Maximum shift of a host atom and defect formation energy of germanium interstitials

Listed here are 10 germanium interstitials, each with its maximum shift of a host atom and defect formation energy as calculated in VASP at the PBE level.

\begin{tabular}{lrrrr}
\hline
crystal & crystal structure & defect & max. shift of a host atom (Å) & defect formation energy (eV) \\
\hline
Si6Ge7Sn & R3m & Ge interstitial, cell of 43 atoms & 1.794 & 2.5 \\
SiGe3O8 & C2 & Ge interstitial, cell of 25 atoms & 1.650 & 1.9 \\
BaSrZn2Ge2 & P-6m2 & Ge interstitial, cell of 25 atoms & 1.519 & 1.2 \\
Si3Ge & R3 & Ge interstitial, cell of 25 atoms & 1.454 & 2.8 \\
Si7Ge & P-4m2 & Ge interstitial, −3\% biaxial strain in the (001) plane, cell of 33 atoms & 1.386 & 3.4 \\
In2Ge2O7 & C2/m & Ge interstitial, cell of 34 atoms & 0.812 & 2.9 \\
Mg2SiGeO6 & R3 & Ge interstitial, cell of 41 atoms & 0.490 & 7.8 \\
Si4Ge5Sn2C & Cm & Ge interstitial, cell of 25 atoms & 0.457 & 2.5 \\
Si3Ge3N8 & P-6 & Ge interstitial, cell of 29 atoms & 0.085 & 5.3 \\
Ge3N4 & P6\_3/m & Ge interstitial, cell of 29 atoms & 0.059 & 4.6 \\
\hline
\end{tabular}

Looking at the maximum shift of a host atom, the values span from 0.059 Å for the Ge interstitial in Ge3N4 to 1.794 Å for the Ge interstitial in Si6Ge7Sn. There is a general tendency for the maximum shift of a host atom to be smaller in crystals whose defect formation energy is higher, with some exceptions. One exception to this is the Ge interstitial in Si7Ge, which has a higher defect formation energy than the Ge interstitial in Si4Ge5Sn2C (3.4 eV against 2.5 eV), yet its maximum shift of a host atom of 1.386 Å is larger than the 0.457 Å of the Ge interstitial in Si4Ge5Sn2C. Likewise, the Ge interstitial in Si6Ge7Sn has a higher defect formation energy than the Ge interstitial in BaSrZn2Ge2, with 2.5 eV against 1.2 eV, and still its maximum shift of a host atom of 1.794 Å is larger than the 1.519 Å found for the Ge interstitial in BaSrZn2Ge2.

We consider only neutral defects, with energies taken for atoms exchanged with the pure elements.